Calculation setup: TPSS, code VASP. The table gives band gaps for 9 crystals of space group Pm that contain oxygen. Before these calculations, all crystal structures were relaxed with r2SCAN. Mean atomic mass is fixed by composition and is listed for reference, not as a result.

| crystal | band gap (eV) | mean atomic mass (u) |
|---|---|---|
| HfTiNb2O8 | 0.00 | 45.0 |
| TaNb2AsO10 | 0.48 | 43.0 |
| Ta2NbVO10 | 1.48 | 47.6 |
| TaNb2VO10 | 1.53 | 41.3 |
| TaNb2PO10 | 1.54 | 39.8 |
| TaNb2SbO10 | 1.56 | 46.3 |
| La3Y3Nb2O14 | 3.05 | 49.7 |
| BaCaZrHfO6 | 3.66 | 54.3 |
| La3Y3Ta2O14 | 3.69 | 57.7 |

In most cases, the crystal with the larger band gap also has the higher mean atomic mass. Compare TaNb2PO10 with HfTiNb2O8: band gap 1.54 eV against 0.00 eV, so TaNb2PO10 has the larger band gap. Its mean atomic mass, 39.8 u, is still lower than the 45.0 u of HfTiNb2O8.